# Calculated density and mean nearest-neighbour distance for crystals of space group P-62m that contain phosphorus

The following table gives calculated density and mean nearest-neighbour distance for 7 crystals of space group P-62m that contain phosphorus. The calculations used PET-OMAD-S and were carried out with UPET. Mean atomic masses are derived from the formulas and do not depend on the calculations.

| crystal | density (g/cm³) | mean nearest-neighbour distance (Å) | mean atomic mass (u) |
|---|---|---|---|
| CaHgP | 6.95 | 2.8252 | 90.55 |
| Zr3P2S3 | 4.68 | 2.5555 | 53.98 |
| Hf3P2S3 | 7.68 | 2.5381 | 86.70 |
| ScRuP | 6.74 | 2.5060 | 59.00 |
| Mg4PCl5 | 2.10 | 2.4916 | 30.54 |
| Ti3P2S3 | 3.87 | 2.4156 | 37.72 |
| BaBPF10 | 3.17 | 1.6176 | 28.39 |

Crystals with a higher density tend to have a higher mean atomic mass as well, although the relation is not strict. The tendency does not hold for Hf3P2S3 and CaHgP. Although the density of Hf3P2S3 is higher (7.68 g/cm³ compared with 6.95 g/cm³), its mean atomic mass, 86.70 u, is lower than that of CaHgP, 90.55 u. The atoms of CaHgP take up more room than those of Hf3P2S3 (21.62 Å³ against 18.73 Å³ per atom). This is the reason CaHgP is the less dense of the two, even though its atoms are heavier. Along the series Ti3P2S3 3.87 g/cm³, Zr3P2S3 4.68 g/cm³, Hf3P2S3 7.68 g/cm³, in which one element is replaced by the next one down its group, the density increases at each step.